## Formation energy and volume per atom of crystals that contain antimony

The table below holds 11 crystals that contain antimony. Its columns give the formation energy and volume per atom. The values come from calculations with PBEsol in Quantum ESPRESSO. Unlike the other columns, the mean atomic mass is not computed. It is taken from the formula.

```
crystal            mean atomic mass (u)  formation energy (eV/atom)  volume per atom (Å³)
ScSbO4 (P-4m2)                     38.5                       -2.20                 10.79
Au3Sn2Sb2 (Cm)                    153.1                       -0.06                 23.15
CrSbAsO6 (P312)                    38.3                       -1.32                 10.69
BSb (wurtzite)                     66.3                        0.36                 17.78
AlGaIn2Sb4 (R3m)                  101.7                       -0.08                 31.61
Al4InSb5 (Cm)                      83.2                       -0.11                 30.08
AgSbTe2 (R-3m)                    121.2                       -0.08                 26.96
GaIn3SbAs3 (Amm2)                  95.1                       -0.13                 28.40
AlSb (Cm)                          74.4                        0.14                 24.26
Mg3SbP (Cmme)                      45.1                       -0.36                 24.30
Sb2PClO (P4/nmm)                   65.2                       -0.63                 20.49
```

AlGaIn2Sb4 has the largest volume per atom here, 31.61 Å³. CrSbAsO6 has the smallest, 10.69 Å³. A larger volume per atom usually means a higher mean atomic mass in this table. The link is a tendency, not an exact one. Al4InSb5 and Au3Sn2Sb2 do not fit the tendency. Al4InSb5 has a larger volume per atom (30.08 Å³, against 23.15 Å³ for Au3Sn2Sb2). Its mean atomic mass is lower all the same (83.2 u, against 153.1 u). Likewise, compare Mg3SbP with BSb. The volume per atom of Mg3SbP is 24.30 Å³, and that of BSb is 17.78 Å³. The larger volume per atom belongs to Mg3SbP. The mean atomic mass of Mg3SbP is nevertheless lower, with 45.1 u against 66.3 u. Consider the 3 crystals that contain oxygen. Their volume per atom averages 13.99 Å³. For all other crystals, the average is 25.82 Å³.